## Calculated density and mean nearest-neighbour distance for crystals that contain niobium

This table gives computed density and mean nearest-neighbour distance for 9 crystals that contain niobium. The calculations used rVV10 as implemented in VASP.

```
crystal             density (g/cm³)  mean nearest-neighbour distance (Å)
NbWTe4 (P-6m2)                7.921                               2.8088
NbMoSe3S (Pmm2)               5.912                               2.5446
Nb2WMoSe6S2 (Pmm2)            6.463                               2.5440
NbPt3Se4S4 (P2/m)             7.317                               2.5205
NbMo2SnS8 (P-6m2)             4.566                               2.5036
Ti2NbSe2S4 (P3m1)             4.245                               2.4926
NbMoS4 (C2/m)                 4.557                               2.4539
NbMo3S8 (Imm2)                4.689                               2.4458
NbO2 (Cm)                     5.499                               2.0442
```

The mean nearest-neighbour distance spans from 2.0442 Å for NbO2 to 2.8088 Å for NbWTe4. In most cases, the crystals with a larger mean nearest-neighbour distance also have a higher density. Compare Ti2NbSe2S4 with NbO2. The mean nearest-neighbour distance is larger for Ti2NbSe2S4 (2.4926 Å against 2.0442 Å). The density is lower for Ti2NbSe2S4 (4.245 g/cm³ against 5.499 g/cm³). NbPt3Se4S4 and Ti2NbSe2S4 nearly match in mean nearest-neighbour distance (2.5205 Å against 2.4926 Å). In density they differ clearly (7.317 g/cm³ against 4.245 g/cm³).